# Crystals of space group P4/mmm and their calculated entropy at 298 K, minimum direct gap and linear thermal expansion coefficient at 300 K

In the table below are the entropy at 298 K, minimum direct gap and linear thermal expansion coefficient at 300 K of 16 crystals of space group P4/mmm. These values were not taken from elsewhere but calculated by us with PBEsol in VASP. No calculation stands behind the mean atomic mass, which we obtained from the formula of each crystal.

| crystal | entropy at 298 K (J/(K·mol of atoms)) | minimum direct gap (eV) | linear thermal expansion at 300 K (×10⁻⁶/K) | mean atomic mass (u) |
|---|---|---|---|---|
| ScAlN2 | 15.56 | 0.58 | 11.5 | 24.99 |
| K2NiCl4 | 37.38 | 0.66 | 44.0 | 39.81 |
| ScInN2 | 20.64 | 0.88 | 9.7 | 46.95 |
| CaCdO2 | 24.38 | 1.14 | 12.5 | 46.12 |
| K2PtBr4 | 46.87 | 1.43 | 46.7 | 84.70 |
| LuBi2ClO4 | 27.49 | 1.45 | 14.6 | 86.55 |
| LuBi2BrO4 | 28.70 | 1.54 | 14.5 | 92.10 |
| K2PdCl4 | 39.02 | 1.54 | 45.7 | 46.63 |
| Ca2SeS | 31.58 | 2.00 | 14.5 | 47.80 |
| Sr2SeS | 37.46 | 2.13 | 14.3 | 71.57 |
| Na4SeS | 34.33 | 2.16 | 25.5 | 33.83 |
| Mg2SeS | 29.56 | 2.21 | 16.9 | 39.91 |
| Rb2IBr | 57.68 | 3.91 | 43.9 | 94.44 |
| CsRbBr2 | 56.98 | 4.11 | 39.8 | 94.55 |
| Na2BrCl | 39.85 | 4.47 | 39.8 | 40.33 |
| SrCaF4 | 25.43 | 6.89 | 19.0 | 33.95 |

The largest linear thermal expansion coefficient at 300 K in the table belongs to K2PtBr4 (46.7 ×10⁻⁶/K), and the smallest to ScInN2 (9.7 ×10⁻⁶/K). There is a general tendency for the linear thermal expansion coefficient at 300 K to be larger where the entropy at 298 K is higher, even if not every crystal follows it. Against this trend, Sr2SeS combines a higher entropy at 298 K than SrCaF4 (37.46 J/(K·mol of atoms) versus 25.43 J/(K·mol of atoms)) with a linear thermal expansion coefficient at 300 K that is smaller (14.3 ×10⁻⁶/K versus 19.0 ×10⁻⁶/K). A further exception appears in the comparison of CsRbBr2 with K2PdCl4, where the higher entropy at 298 K belongs to CsRbBr2 (56.98 J/(K·mol of atoms) as opposed to 39.02 J/(K·mol of atoms)) even though the linear thermal expansion coefficient at 300 K of CsRbBr2, 39.8 ×10⁻⁶/K, is smaller than that of K2PdCl4, 45.7 ×10⁻⁶/K. If we group together the 3 crystals that contain potassium, their mean linear thermal expansion coefficient at 300 K comes to 45.5 ×10⁻⁶/K, while the other crystals average 21.3 ×10⁻⁶/K. K2NiCl4 and Sr2SeS have almost the same entropy at 298 K (37.38 J/(K·mol of atoms) and 37.46 J/(K·mol of atoms)), yet their linear thermal expansion coefficient at 300 K differs clearly, at 44.0 ×10⁻⁶/K and 14.3 ×10⁻⁶/K. The values Mg2SeS 16.9 ×10⁻⁶/K, Ca2SeS 14.5 ×10⁻⁶/K, Sr2SeS 14.3 ×10⁻⁶/K show the linear thermal expansion coefficient at 300 K falling with every step down the group of the one element that changes.